## Table of change in volume per atom and maximum gap near the Fermi level for point defects in crystals that contain niobium

For each of 7 point defects in crystals that contain niobium, the table records the change in volume per atom and maximum gap near the Fermi level as calculated with PBEsol in the unnamed code.

| crystal | crystal structure | defect | change in volume (%) | max. gap near the Fermi level (eV) |
|---|---|---|---|---|
| NbVO5 | Cc | 3.33% N | 0.3 | 1.02 |
| ScNbO4 | P2/c | Y-doped, cell of 24 atoms | 2.1 | 3.56 |
| MgTaNbO6 | P-42_1m | W-doped, cell of 36 atoms | -0.1 | 2.25 |
| LiNbO3 | R3c | 7.14% Cu | 0.4 | 1.53 |
| Nb2FePtSn2 | I-42d | P-doped, cell of 24 atoms | -1.9 | 0.56 |
| Y2TaNbO8 | P1 | P-doped, cell of 24 atoms | 6.7 | 0.97 |
| KNbO3 | R3m | Ir-doped, cell of 45 atoms | -2.0 | 1.19 |

The maximum gap near the Fermi level and the change in volume per atom show no clear relation in this table. In this table the largest change in volume per atom belongs to P-doped Y2TaNbO8 (6.7 %) and the smallest to Ir-doped KNbO3 (-2.0 %).